Values of bulk modulus and elastic constant C44 in crystals of two elements

For 11 crystals of two elements I have put together the bulk modulus and elastic constant C44 below. None of these numbers are measured. They come from PBE+rVV10L calculations run in VASP 6.6.1.

\begin{tabular}{lrr}
\hline
crystal & bulk modulus (GPa) & C44 (GPa) \\
\hline
MoSe2 (R3m) & 42 & 11.98 \\
CdS (wurtzite) & 57 & 13.87 \\
SnC (zinc blende) & 129 & 111.91 \\
AlN (rock salt) & 255 & 305.78 \\
InAs (zinc blende) & 51 & 33.19 \\
MgBr2 (CdI2 type) & 17 & 3.38 \\
CdTe (wurtzite) & 38 & 10.12 \\
GaN (zinc blende) & 176 & 147.10 \\
MgI2 (CdI2 type) & 14 & 3.73 \\
GaP (zinc blende) & 80 & 64.91 \\
InSb (zinc blende) & 39 & 25.43 \\
\hline
\end{tabular}

Of the crystals in the table, AlN has the highest bulk modulus (255 GPa) and MgI2 the lowest bulk modulus (14 GPa). As a rough guide, the crystals whose elastic constant C44 is higher are mostly also the ones whose bulk modulus is higher. Compare InAs with CdS: the elastic constant C44 is 33.19 GPa for InAs and 13.87 GPa for CdS, so InAs has the higher elastic constant C44. Even so, its bulk modulus of 51 GPa is lower than the 57 GPa of CdS.